This table gives minimum direct gaps for 13 crystals that contain zinc. They were computed in GPAW at the HSE06@PBE level. All calculations use crystal structures relaxed previously with PBE. The mean atomic mass is taken from the formula rather than from the calculations.

| crystal | structure | minimum direct gap (eV) | mean atomic mass (u) |
|---|---|---|---|
| Zn2Cd3HgSe6 | P3m1 | 0.92 | 95.2 |
| ZnS | wurtzite | 3.23 | 48.7 |
| Zn2GeP2Cl2 | C2 | 1.46 | 48.0 |
| Zn3HgSe2S2 | P3m1 | 0.96 | 77.3 |
| ZnCl2 | I-42d | 5.56 | 45.4 |
| Mg3ZnS4 | Cm | 3.85 | 33.3 |
| ZnIn2SiO6 | R-3 | 3.21 | 41.9 |
| Na2ZnGeO4 | C2/m | 3.64 | 31.0 |
| Mg2ZnO3 | Immm | 4.94 | 27.0 |
| Mg3ZnO4 | Imm2 | 4.30 | 25.3 |
| K2ZrZnO4 | F-43m | 3.54 | 37.3 |
| Cs2ZnPbBr6 | I4/m | 3.40 | 101.8 |
| ZnBeSe2 | I-42d | 3.40 | 58.1 |

At 5.56 eV, the minimum direct gap of ZnCl2 is the largest in the table. The smallest is that of Zn2Cd3HgSe6, at 0.92 eV. A larger minimum direct gap is, as a rule, accompanied by a lower mean atomic mass. The tendency does not hold for ZnCl2 and Na2ZnGeO4. Although the minimum direct gap of ZnCl2, 5.56 eV, is larger than that of Na2ZnGeO4, 3.64 eV, its mean atomic mass of 45.4 u is higher than the 31.0 u of Na2ZnGeO4. Averaged over the 3 crystals that contain selenium, the minimum direct gap is 1.76 eV. For the rest it is 3.71 eV.